Listed below are 6 crystals of two elements with their elastic constant C12 and elastic constant C33. The values were calculated in VASP at the r2SCAN+rVV10 level. The mean atomic mass was obtained from the formula of each crystal, not from the calculations.

\begin{tabular}{lrrrr}
\hline
crystal & structure & C12 (GPa) & mean atomic mass (u) & C33 (GPa) \\
\hline
Si7Sn & I-42m & 58.86 & 39 & 150 \\
HfB2 & P6/mmm & 63.26 & 67 & 473 \\
BN & WC type & 3432.83 & 12 & 1141 \\
Hf2Pd & I4/mmm & 94.16 & 154 & 170 \\
VB2 & P6/mmm & 123.21 & 24 & 520 \\
HgS & P3\_221 & 10.89 & 116 & 51 \\
\hline
\end{tabular}

The elastic constant C12 tended to follow the elastic constant C33. Crystals whose elastic constant C33 was higher generally showed a higher elastic constant C12. HfB2 and Hf2Pd went against this. With an elastic constant C33 of 473 GPa, HfB2 exceeded Hf2Pd, at 170 GPa, yet the elastic constant C12 of HfB2 was 63.26 GPa and thus lower than the 94.16 GPa of Hf2Pd. A mean elastic constant C12 of 1206.43 GPa was found for the 3 crystals that contain boron, compared with 54.64 GPa for the remaining ones. The elastic constant C12 ranged from 10.89 GPa for HgS to 3432.83 GPa for BN.